**Computed mean nearest-neighbour distance, longitudinal speed of sound and maximum zone-centre phonon frequency without LO shift of crystals of four elements**

Scope: 10 crystals of four elements. Quantities: mean nearest-neighbour distance, longitudinal speed of sound and maximum zone-centre phonon frequency without LO shift. All were calculated with MACE-MPA-0 in MACE.

```
crystal       structure  mean nearest-neighbour distance (Å)  longitudinal speed of sound (km/s)  max. phonon at Γ, no LO shift (cm⁻¹)
La2TlCdAg4       P4/mmm                               3.1520                               2.865                                116.98
Cs4GePb3Br12      Im-3m                               3.1738                               2.732                                181.74
InCu9SnSb          P4mm                               2.7278                               4.111                                181.82
Ta4CoRuMo2         R-3m                               2.7371                               5.522                                231.00
TiCo3Pt3Mo        P-4m2                               2.6449                               5.384                                247.81
CoIrSiGe         Pmn2_1                               2.3706                               5.160                                432.39
MgZn2Cd2O5         C2/m                               2.1494                               5.683                                467.33
TiTaNbN3           I4mm                               2.1155                               6.583                                527.90
ZrTi2NbN4           R3m                               2.1771                               8.147                                538.88
HfTa2Mo2C5         C2/m                               2.1965                               7.043                                641.58
```

The longitudinal speed of sound ranges from 2.732 km/s for Cs4GePb3Br12 to 8.147 km/s for ZrTi2NbN4. In most cases, a higher longitudinal speed of sound goes with a higher maximum zone-centre phonon frequency without LO shift. The trend fails for Ta4CoRuMo2 and CoIrSiGe. Of the two, Ta4CoRuMo2 has the higher longitudinal speed of sound, at 5.522 km/s against 5.160 km/s. Yet its maximum zone-centre phonon frequency without LO shift of 231.00 cm⁻¹ is lower than the 432.39 cm⁻¹ of CoIrSiGe. Mean longitudinal speed of sound: 6.705 km/s for the 3 crystals that contain titanium, 4.731 km/s for the rest. Whether each of these crystals can actually be made is not shown by these calculations. Some are known only on paper.